Table of mean nearest-neighbour distance, effective electron mass and minimum direct gap for crystals that contain zirconium

The table holds calculated mean nearest-neighbour distance, effective electron mass and minimum direct gap for 12 crystals that contain zirconium. The method was PBE, and the program was VASP 6.6.1. Note the mean atomic mass column. It is taken from the formula, not from the calculations.

```
crystal                mean atomic mass (u)  mean nearest-neighbour distance (Å)  electron mass (mₑ)  minimum direct gap (eV)
Li4Zr2SiGeO10 (P-4m2)                    26                                1.853                 1.1                      4.5
ZrTiGe2O8 (P2)                           34                                1.930                 1.7                      2.7
ZrHf2TiO8 (C222)                         52                                2.018                 0.9                      3.0
LiLaZrTiO6 (P2/m)                        38                                2.098                 0.8                      2.3
Zr2SO3 (Pmm2)                            44                                2.102                 0.7                      2.0
Mg4ZrN4 (P-43m)                          27                                2.119                 0.4                      2.8
ZrHf2Pb3O9 (Pm)                          81                                2.124                 0.3                      2.9
Zr2SnN4 (Imma)                           51                                2.129                 0.3                      1.4
BaSrZr2O6 (Imm2)                         50                                2.219                 0.7                      3.6
Ba4ZrHf2TiO12 (I4mm)                     62                                2.221                 0.8                      2.7
Sr2ZrSnO6 (Amm2)                         48                                2.221                 0.3                      2.7
BaSrZr2O6 (Cmcm)                         50                                2.237                 0.6                      3.4
```

The mean nearest-neighbour distance ranges from 1.853 Å for Li4Zr2SiGeO10 to 2.237 Å for BaSrZr2O6 (Cmcm). Crystals with a larger mean nearest-neighbour distance mostly have a smaller effective electron mass. The trend has exceptions. One is Ba4ZrHf2TiO12. Its mean nearest-neighbour distance is 2.221 Å, above the 2.119 Å of Mg4ZrN4. But its effective electron mass, 0.8 mₑ, is larger than the 0.4 mₑ of Mg4ZrN4.